Computed energy above the bulk, layer spacing and mean nearest-neighbour distance of sheets that contain selenium

We report energy above the bulk, layer spacing and mean nearest-neighbour distance of 12 sheets that contain selenium, all computed with PET-OMAD-S+D3(BJ) using UPET 0.3.1.

| crystal | form | energy above the bulk (J/m²) | layer spacing (Å) | mean nearest-neighbour distance (Å) |
|---|---|---|---|---|
| Al2SeS | 3 layers | 0.44 | 7.8066 | 2.369 |
| InSe | 2 layers | 0.50 | 8.1178 | 2.626 |
| Bi4SeS5 | 2 layers | 0.58 | 9.0165 | 2.754 |
| Sb4SeS5 | 3 layers | 0.60 | 8.9365 | 2.684 |
| HfSnSe2S2 | 3 layers | 0.61 | 5.7726 | 2.576 |
| Bi2Se3 | 3 layers | 0.65 | 9.3030 | 2.865 |
| Bi2TeSeS | 3 layers | 0.65 | 9.2953 | 2.860 |
| GeSnBi4Se8 | 2 layers | 0.66 | 13.0258 | 2.800 |
| MoSe2 | 2 layers | 0.91 | 6.2125 | 2.502 |
| MoSeS | 5 layers | 0.91 | 6.0273 | 2.422 |
| W2SeS3 | 2 layers | 0.95 | 5.9775 | 2.408 |
| WSe2 | 2 layers | 0.95 | 6.2443 | 2.512 |

Bi2Se3 has the largest mean nearest-neighbour distance (2.865 Å), Al2SeS the smallest (2.369 Å). Layer spacing and mean nearest-neighbour distance tend to increase together across the table. An exception is Al2SeS: its layer spacing is larger than that of HfSnSe2S2 (7.8066 Å against 5.7726 Å), yet its mean nearest-neighbour distance is smaller (2.369 Å against 2.576 Å).